The table lists the volume per atom and formation energy of 9 crystals of space group R3m, calculated with SevenNet-l3i5 in SevenNet 0.13.0. The mean atomic mass is computed from the formula and is not an output of the calculations.

| crystal | volume per atom (Å³) | formation energy (eV/atom) | mean atomic mass (u) |
|---|---|---|---|
| Si3C7 | 8.8 | 0.45 | 16.83 |
| ZnHgSe2 | 27.1 | -0.43 | 105.98 |
| Cd5Te4S | 34.3 | -0.48 | 110.45 |
| YBiTeSe | 30.4 | -0.80 | 126.11 |
| ZnS | 20.3 | -0.82 | 48.72 |
| ZrSnS3 | 26.7 | -0.99 | 61.22 |
| HfSi2N4 | 10.1 | -1.00 | 41.53 |
| Hf2VMo2N5 | 10.6 | -1.03 | 66.99 |
| Cs2RhI3Cl3 | 38.7 | -1.11 | 95.09 |

Across the table, Si3C7 is at the top end of the formation energy range with 0.45 eV/atom, and Cs2RhI3Cl3 is at the bottom end with -1.11 eV/atom. Sorting by volume per atom does not produce any recognizable order in the formation energy.